**Elastic constant C33, density and mean nearest-neighbour distance for a set of crystals that contain nitrogen**

The table below gives the elastic constant C33, density and mean nearest-neighbour distance of 10 crystals that contain nitrogen, calculated with PET-OMAD-S in UPET.

```
crystal    structure  C33 (GPa)  density (g/cm³)  mean nearest-neighbour distance (Å)
Y3Sc2InN6       P3m1     336.69             5.95                                2.334
Hf5CN4          I4/m     581.00            13.82                                2.243
Al2GaAs2N      I-4m2      99.97             4.50                                2.208
Ga3P2N          P3m1     203.65             4.63                                2.152
Ti2N            R-3m     362.78             5.01                                2.058
TaVN2           P31m     642.82            10.56                                2.005
Al2Ga4PN5       P3m1     308.64             4.91                                1.956
CdGeN2           R3m     306.79             6.59                                1.922
Ge3N4           P31c     314.56             5.22                                1.834
CaCN2           R-3m     203.54             2.33                                1.536
```

The highest elastic constant C33 belongs to TaVN2 (642.82 GPa), and the lowest elastic constant C33 to Al2GaAs2N (99.97 GPa). Crystals with a higher elastic constant C33 tend, on the whole, to have a higher density as well.

An exception can be seen in Ti2N, whose elastic constant C33 (362.78 GPa) is higher than that of CdGeN2 (306.79 GPa), while its density (5.01 g/cm³) is lower than that of CdGeN2 (6.59 g/cm³). The mean elastic constant C33 is 204.09 GPa for the 3 crystals that contain gallium, against 392.60 GPa for the rest.